# Exercise: comparing mean nearest-neighbour distance and density across crystals that contain platinum

We start from a table of 11 crystals that contain platinum. The columns give the mean nearest-neighbour distance and density, which were obtained from EAM calculations run in LAMMPS. One column is different: the mean atomic mass is simply taken from the formula of each crystal.

| crystal | mean nearest-neighbour distance (Å) | density (g/cm³) | mean atomic mass (u) |
|---|---|---|---|
| Co2CuPt (Cm) | 2.52 | 13.16 | 94.1 |
| CoCuPt2 (R3m) | 2.57 | 16.09 | 128.2 |
| Au3Pt5 (I4/mmm) | 2.86 | 19.54 | 195.8 |
| Fe3Ni4Pt (Pmmm) | 2.49 | 10.95 | 74.7 |
| CuPt2 (CdI2 type) | 2.63 | 18.35 | 151.2 |
| Co2Ni4PdPt (Pmmm) | 2.54 | 11.47 | 81.8 |
| AgPt (P3m1) | 2.75 | 15.96 | 151.5 |
| Fe2Co2NiPt (Amm2) | 2.44 | 11.62 | 80.6 |
| AlCuPt (half-Heusler) | 2.46 | 10.31 | 95.2 |
| Ag5AuPt6 (I4/mmm) | 2.75 | 16.72 | 158.9 |
| NiPt2 (I4/mmm) | 2.59 | 18.48 | 149.6 |

Of all the crystals listed, Au3Pt5 has the largest mean nearest-neighbour distance, 2.86 Å, while Fe2Co2NiPt has the smallest, 2.44 Å. There is a clear tendency here: where the mean nearest-neighbour distance is larger, the mean atomic mass is usually higher too. A departure from this is found for Co2Ni4PdPt and AlCuPt. Although the mean nearest-neighbour distance of Co2Ni4PdPt is larger (2.54 Å versus 2.46 Å), its mean atomic mass is lower (81.8 u versus 95.2 u).